# Formation energy and net spin moment per atom, calculated for crystals of space group Pmmm that contain germanium

This brief covers 9 crystals of space group Pmmm that contain germanium. Their formation energy and net spin moment per atom were calculated with PBE, run in VASP 6.6.1. The mean atomic mass column follows directly from each formula and was not calculated.

| crystal | formation energy (eV/atom) | net moment per atom (μB) | mean atomic mass (u) |
|---|---|---|---|
| Mn2HgGe | 0.21 | 1.5 | 95.77 |
| Fe3W2MoGe2 | 0.15 | 0.8 | 97.05 |
| Fe3Mo3Ge2 | 0.05 | 0.8 | 75.08 |
| Fe3W3Ge2 | 0.17 | 0.7 | 108.04 |
| Cr3GeO8 | -1.83 | 0.5 | 29.72 |
| V9GaGe2 | -0.28 | 0.1 | 56.12 |
| V9TlGe2 | -0.10 | 0.0 | 67.34 |
| Zr18Ni2SiGe3 | -0.29 | 0.0 | 83.56 |
| V12AlGe3 | -0.28 | 0.0 | 53.51 |

- Of the entries, 3 contain vanadium. Their mean net spin moment per atom is 0.0 μB, compared with 0.7 μB for the others.
- Where the formation energy is higher, the net spin moment per atom is mostly larger too.
- Compare V9TlGe2 with Cr3GeO8: the formation energy is -0.10 eV/atom against -1.83 eV/atom, so higher for V9TlGe2, while the net spin moment per atom of V9TlGe2 is smaller, 0.0 μB against 0.5 μB.